A table of density of states near the Fermi level and substitution energy for point defects in crystals that contain lead

We report the density of states near the Fermi level and substitution energy of 10 point defects in crystals that contain lead, calculated at the PBEsol level with GPAW.

```
crystal     crystal structure                      defect  DOS within 0.4 eV of the Fermi level (states/eV per atom)  substitution energy (eV)
LaAgPb5                P4/mmm  Zr-doped, cell of 28 atoms                                                       0.56                     2.380
Rh3Pb2S2                 R-3m   N-doped, cell of 28 atoms                                                       0.47                     2.309
La4Pb3                  I-43d  Ga-doped, cell of 28 atoms                                                       0.77                     0.778
GePb                     P3m1  Sb-doped, cell of 24 atoms                                                       0.45                     0.360
Mg5Pb                   P-62m  Zn-doped, cell of 36 atoms                                                       0.42                     0.175
SiGe2Pb                   R3m  Bi-doped, cell of 28 atoms                                                       0.20                     0.142
Mg4PbAs2P2             P4/mmm  Ge-doped, cell of 36 atoms                                                       0.45                    -0.031
Au2PbP2                  Cmcm  Mg-doped, cell of 30 atoms                                                       0.31                    -0.133
Ca2Au2Pb               P4/mbm  Bi-doped, cell of 30 atoms                                                       0.44                    -0.364
SnPbPCl                   R3m  Se-doped, cell of 28 atoms                                                       0.15                    -0.455
```

The substitution energy and the density of states near the Fermi level broadly rise together: where the substitution energy is higher, the density of states near the Fermi level is mostly higher. The trend does not hold for Bi-doped SiGe2Pb and Bi-doped Ca2Au2Pb. Although Bi-doped SiGe2Pb has the higher substitution energy (0.142 eV versus -0.364 eV), its density of states near the Fermi level of 0.20 states/eV per atom is lower than the 0.44 states/eV per atom of Bi-doped Ca2Au2Pb. For the 3 crystals that contain phosphorus, the substitution energy averages -0.206 eV. The other crystals average 0.826 eV. The substitution energy is highest for Zr-doped LaAgPb5 (2.380 eV) and lowest for Se-doped SnPbPCl (-0.455 eV).